## Computed distance to the site's neighbours and change in volume per atom of phosphorus-doped crystals that contain nitrogen

Below are 14 phosphorus-doped crystals that contain nitrogen with their distance to the site's neighbours and change in volume per atom. All values are calculated: PBEsol, run in VASP.

```
crystal   crystal structure                                                              defect  mean distance to neighbours (Å)  change in volume (%)
BaCuN                  C2/c                                           P-doped, cell of 36 atoms                             2.12                 3.305
AlGa5N6                  R3                                           P-doped, cell of 48 atoms                             2.21                 2.630
SiGeN2O                  Cm                                           P-doped, cell of 30 atoms                             2.22                 2.594
TiW3C2N2               P3m1                                           P-doped, cell of 32 atoms                             2.29                 2.687
Ti4C3N                Pm-3m                                           P-doped, cell of 32 atoms                             2.29                 3.545
TiMo3CN3               P3m1                                           P-doped, cell of 32 atoms                             2.29                 2.738
NbN               NiAs type                                           P-doped, cell of 36 atoms                             2.33                 2.876
MoN                  P6_3mc                                           P-doped, cell of 32 atoms                             2.33                 2.942
TaWN2                 P-6m2                                           P-doped, cell of 36 atoms                             2.34                 2.695
ScTaN2             P6_3/mmc                                           P-doped, cell of 32 atoms                             2.35                 3.445
TaNb3N4                  Cm                                           P-doped, cell of 24 atoms                             2.35                 3.988
Hf4C3N                Pm-3m                                           P-doped, cell of 32 atoms                             2.43                 2.697
Hf2CN                  R-3m                                           P-doped, cell of 28 atoms                             2.43                 3.071
ZrNbCN               P4/mmm  P-doped, +3.6% biaxial strain in the (001) plane, cell of 32 atoms                             2.49                 1.617
```

Of all entries, P-doped ZrNbCN has the largest distance to the site's neighbours (2.49 Å) and P-doped BaCuN the smallest (2.12 Å). The change in volume per atom and the distance to the site's neighbours show no clear connection here. Crystals that contain niobium (3 of them) show a mean distance to the site's neighbours of 2.39 Å. The others show 2.30 Å.